## Mean nearest-neighbour distance and minimum direct gap across single layers

Calculations with RPBE in SIESTA 5.4.2 supplied the mean nearest-neighbour distance and minimum direct gap for the 9 single layers listed here.

\begin{tabular}{lrr}
\hline
crystal & mean nearest-neighbour distance (Å) & minimum direct gap (eV) \\
\hline
BN & 1.4608 & 4.54 \\
SnO & 2.3032 & 2.92 \\
TaReS4 & 2.4324 & 1.48 \\
HfSeS & 2.6231 & 1.69 \\
SnSeS & 2.7051 & 1.40 \\
HfSe2 & 2.7167 & 1.57 \\
Bi2As4Te3Se6 & 2.7863 & 0.79 \\
SnSe2 & 2.7946 & 1.15 \\
SnSe & 2.9287 & 1.29 \\
\hline
\end{tabular}

Among these crystals, BN has the largest minimum direct gap, at 4.54 eV, and Bi2As4Te3Se6 the smallest, at 0.79 eV. Crystals with a larger mean nearest-neighbour distance tend, on the whole, to have a smaller minimum direct gap. One departure from the rule concerns SnSe and Bi2As4Te3Se6. Although SnSe has the larger mean nearest-neighbour distance (2.9287 Å, compared with 2.7863 Å), its minimum direct gap of 1.29 eV is larger than the 0.79 eV of Bi2As4Te3Se6.